A survey of formation energy and density in crystals of three elements

What follows is a table of 11 crystals of three elements, each given with its formation energy and density. None of these figures was measured: they come from calculations with PET-MAD-S 1.6, carried out in UPET 0.3.1.

| crystal | formation energy (eV/atom) | density (g/cm³) |
|---|---|---|
| SrZnAu5 (I-4m2) | -0.448 | 13.66 |
| NbWC (R3m) | -0.296 | 12.13 |
| Sc2Pt3Si2 (Pbam) | -1.264 | 10.77 |
| LaInPt (P-62m) | -1.112 | 10.40 |
| GaRu2P (P2_1) | -0.495 | 9.08 |
| ZrHgH6 (R-3m) | 0.142 | 7.76 |
| GaAuSe2 (I-42d) | -0.373 | 7.25 |
| Tl3Br2Cl (P-6m2) | -1.105 | 6.23 |
| YGa2N3 (Cm) | -0.879 | 5.54 |
| MgZn3Te4 (P6_3mc) | -0.702 | 5.10 |
| MgSnP2 (R3m) | -0.343 | 3.36 |

Of all the entries, ZrHgH6 shows the highest formation energy and Sc2Pt3Si2 the lowest: 0.142 eV/atom against -1.264 eV/atom. Within this set, formation energy and density vary without an evident link. Although their formation energies are almost equal (-1.112 eV/atom for LaInPt, -1.105 eV/atom for Tl3Br2Cl), the two differ markedly in density, at 10.40 g/cm³ and 6.23 g/cm³.